Calculated shear modulus, longitudinal speed of sound, Debye temperature and mean nearest-neighbour distance of crystals of three elements

The table below lists the shear modulus, longitudinal speed of sound, Debye temperature and mean nearest-neighbour distance of 12 crystals of three elements, all calculated with PET-MAD-S 1.6 in UPET 0.3.1.

```
crystal   structure  shear modulus (GPa)  longitudinal speed of sound (km/s)  elastic Debye temperature (K)  mean nearest-neighbour distance (Å)
Ge2SnN4       I-42d                82.73                                6.78                          527.9                                1.877
Si4GeC5       I-4m2               171.05                               10.60                          996.5                                1.899
NbMoO4       Pmn2_1                90.57                                7.48                          569.0                                1.975
Si3Ge2C      Cmc2_1                76.08                                7.28                          562.1                                2.070
WMoC         Pca2_1               113.82                                5.86                          426.5                                2.102
Y2Al5N7        R-3m               141.14                                9.10                          824.1                                2.125
NbMoAs4          Cm                79.75                                5.45                          409.1                                2.581
Ca3PF3        Pm-3m                36.06                                6.36                          466.2                                2.639
ThBrN        P4/nmm                39.08                                3.56                          255.8                                2.675
Hg4TeSe3       Pmm2                12.10                                2.77                          133.1                                2.707
TaW2Mo3      P4/mmm                99.32                                4.87                          346.1                                2.746
Ba2SnAs2     Cmc2_1                18.48                                3.32                          190.3                                2.945
```

No crystal in the table has a mean nearest-neighbour distance above that of Ba2SnAs2 (2.945 Å) or below that of Ge2SnN4 (1.877 Å). If you sort by Debye temperature, you will see the mean nearest-neighbour distance fall as the Debye temperature rises for most of the crystals, though not for every one. An exception to watch for is Y2Al5N7. Its Debye temperature of 824.1 K is above the 527.9 K of Ge2SnN4, and still its mean nearest-neighbour distance (2.125 Å) is larger than that of Ge2SnN4 (1.877 Å).